The data set covers 10 point defects in crystals that contain titanium. For each of them it gives the outward shift of the neighbours and defect formation energy, calculated with r2SCAN using the unnamed plane-wave code.

| crystal | crystal structure | defect | mean outward shift of neighbours (Å) | defect formation energy (eV) |
|---|---|---|---|---|
| La2Ti2O7 | Fd-3m | La vacancy, cell of 43 atoms | -0.10 | 13.1 |
| Ti2NbVO8 | Cmm2 | Ti vacancy (site 1 of 2), cell of 23 atoms | 0.18 | 7.4 |
| TiTaC | Imma | Ta vacancy, cell of 23 atoms | 0.02 | 4.3 |
| TiNbAl2Ru4 | R-3m | Ru-on-Ti antisite, cell of 32 atoms | -0.02 | 2.7 |
| Zr3TiPt4Si4 | Pm | Si-on-Pt antisite (site 1 of 4), cell of 24 atoms | -0.02 | 2.4 |
| TiAl6Mo | C2/m | Al vacancy (next to 8 Al, 3 Mo and 1 Ti), cell of 23 atoms | -0.05 | 2.2 |
| Ti2SiGe | P2/m | Ge-on-Ti antisite, +1.5% biaxial strain in the (001) plane, cell of 24 atoms | 0.04 | 2.0 |
| Ti3WSi8 | Amm2 | Ti vacancy (site 2 of 2), cell of 35 atoms | -0.10 | 2.0 |
| TiPd5Si | P4/mmm | Ti-on-Pd antisite (12-fold site), cell of 28 atoms | 0.01 | 1.2 |
| Ti3TaSi8 | Cm | Si vacancy (site 1 of 6), cell of 23 atoms | -0.04 | 0.1 |

Sorting the entries by outward shift of the neighbours does not put them in any recognisable order of defect formation energy.

Defect energies refer to atoms exchanged with the pure elements, and every defect is neutral.